**Calculated shear modulus, transverse speed of sound and lattice parameter a for crystals of space group Pnma**

I calculated the shear modulus, transverse speed of sound and lattice parameter a of 7 crystals of space group Pnma with PET-OMat-S+D3(BJ). The program used was UPET. The results are collected in the table.

| crystal | shear modulus (GPa) | transverse speed of sound (km/s) | a (Å) |
|---|---|---|---|
| Na3LiGe4 | 11 | 1.8 | 7.0411 |
| LaScSe3 | 30 | 2.3 | 7.5263 |
| LaYSe3 | 23 | 2.0 | 7.7393 |
| LaInSe3 | 20 | 1.8 | 7.7658 |
| Cs3LiGe4 | 6 | 1.2 | 8.1459 |
| KBaI3 | 4 | 1.0 | 9.3047 |
| Li3NbO4 | 26 | 2.8 | 11.0757 |

Most crystals with a higher transverse speed of sound also show a higher shear modulus. This does not have to hold for every pair. Comparing Li3NbO4 and LaScSe3 shows an exception. The transverse speed of sound is higher for Li3NbO4 (2.8 km/s) than for LaScSe3 (2.3 km/s). The shear modulus, however, is lower for Li3NbO4 (26 GPa) than for LaScSe3 (30 GPa). Li3NbO4 has a transverse speed of sound of 2.8 km/s. This is the highest transverse speed of sound in the table. KBaI3 has the lowest transverse speed of sound, at 1.0 km/s.